Table of volume per atom, density and formation energy for crystals of space group P-6m2 that contain tin

The data set covers 13 crystals of space group P-6m2 that contain tin. For each of them the table gives the volume per atom, density and formation energy, calculated with AM05 in VASP 6.6.1.

| crystal | volume per atom (Å³) | density (g/cm³) | formation energy (eV/atom) |
|---|---|---|---|
| CaLiSn | 24.533 | 3.739 | -0.55 |
| Ge2Sn | 26.991 | 5.413 | 0.06 |
| Ge2SnC | 19.295 | 5.938 | 0.49 |
| Sc3Mn3Sn2 | 18.100 | 6.160 | -0.07 |
| Cd3Sn3B2C2 | 17.512 | 7.008 | 0.94 |
| Ti3Mn3Sn2 | 15.309 | 7.401 | -0.09 |
| Zr3Mn3Sn2 | 18.443 | 7.607 | 0.00 |
| Ni3CuSn2 | 13.719 | 9.623 | -0.13 |
| Ni3Cu3Sn2 | 13.015 | 9.635 | -0.14 |
| Cu3Ag3Sn2 | 16.116 | 9.681 | 0.03 |
| Cu3Pd3Sn2 | 14.847 | 10.448 | -0.30 |
| Ta3Mn3Sn2 | 16.126 | 12.165 | 0.12 |
| Pt4GeSn | 15.916 | 16.895 | -0.29 |

As a rule, the density is lower where the volume per atom is larger, though not in every case. Compare Ta3Mn3Sn2 with Ni3CuSn2. With 16.126 Å³ against 13.719 Å³, Ta3Mn3Sn2 has a larger volume per atom, yet its density of 12.165 g/cm³ is higher than the 9.623 g/cm³ of Ni3CuSn2. Its atoms being heavier on average (118.1 u against 79.5 u for Ni3CuSn2) is what makes Ta3Mn3Sn2 the denser crystal, even with its larger volume per atom. Density is simply the mean atomic mass divided by the volume per atom. The tendency likewise fails for Pt4GeSn against Ni3Cu3Sn2. The volume per atom is larger for Pt4GeSn (15.916 Å³) than for Ni3Cu3Sn2 (13.015 Å³), while the density is higher for Pt4GeSn (16.895 g/cm³) than for Ni3Cu3Sn2 (9.635 g/cm³). Pt4GeSn has more volume per atom than Ni3Cu3Sn2 and is still the denser of the two. This follows from the mean atomic masses, 161.9 u for Pt4GeSn and 75.5 u for Ni3Cu3Sn2: density is mean atomic mass over volume per atom, and the mass difference outweighs the volume difference.